Crystals that contain silicon: minimum direct gap and shear modulus

For 9 crystals that contain silicon, the minimum direct gap and shear modulus were computed with GFN1-xTB, using tblite. The results are given in the table.

```
crystal   structure  minimum direct gap (eV)  shear modulus (GPa)
SiGe       wurtzite                     1.05                37.86
SiGe           Pmna                     0.35                39.47
Si10GeSn         Cm                     0.42                42.37
Si2PbN4          Cc                     1.64                63.81
Si2PbN4       I-42d                     1.50                64.65
HfSi5N8       F-43m                     2.35               108.12
Si4PbC5       I-4m2                     1.95               115.87
Si5PbC6        P31m                     3.06               117.10
Si7PbC8       F-43m                     1.84               121.52
```

The minimum direct gap is largest for Si5PbC6 (3.06 eV) and smallest for SiGe (Pmna) (0.35 eV). The minimum direct gap and the shear modulus tend to go together in this table: a larger minimum direct gap usually comes with a higher shear modulus. Compare HfSi5N8 with Si7PbC8. Although HfSi5N8 has the larger minimum direct gap (2.35 eV versus 1.84 eV), its shear modulus of 108.12 GPa is lower than the 121.52 GPa of Si7PbC8. Of the crystals in the table, 3 contain germanium. Their mean minimum direct gap is 0.61 eV, while the others average 2.06 eV.